**Crystals that contain selenium: volume per atom and band gap**

The table covers 10 crystals that contain selenium. Their volume per atom and band gap were not measured but calculated, using PBE+D3 as implemented in CP2K 2026.2. The mean atomic mass in the table was not a result of the calculations but followed from the formula.

| crystal | mean atomic mass (u) | volume per atom (Å³) | band gap (eV) |
|---|---|---|---|
| HgCdSe2 (P3m1) | 117.7 | 29.32 | 0.000 |
| CdSe (rock salt) | 95.7 | 23.02 | 0.000 |
| Bi2Se (P-3m1) | 165.6 | 31.37 | 0.000 |
| Zn2HgSe3 (Immm) | 94.7 | 20.62 | 0.000 |
| GaAgSe2 (Ama2) | 83.9 | 25.24 | 0.000 |
| BaCu2Se2 (I4/mmm) | 84.5 | 21.13 | 0.354 |
| Zn2InAgSe4 (I-42m) | 83.7 | 25.24 | 0.468 |
| Cd4Se3S (P-43m) | 89.8 | 27.93 | 0.657 |
| ZnCdSe2 (P-4m2) | 83.9 | 25.77 | 0.783 |
| Zn4Se3S (Amm2) | 66.3 | 22.03 | 1.337 |

In most pairs of crystals, the one with the larger band gap had the lower mean atomic mass. Cd4Se3S and GaAgSe2 did not fit this. The band gap of Cd4Se3S was larger (0.657 eV against 0.000 eV), but its mean atomic mass, 89.8 u, was higher than the 83.9 u of GaAgSe2. The 4 crystals that contain zinc had a mean band gap of 0.647 eV, the others one of 0.169 eV.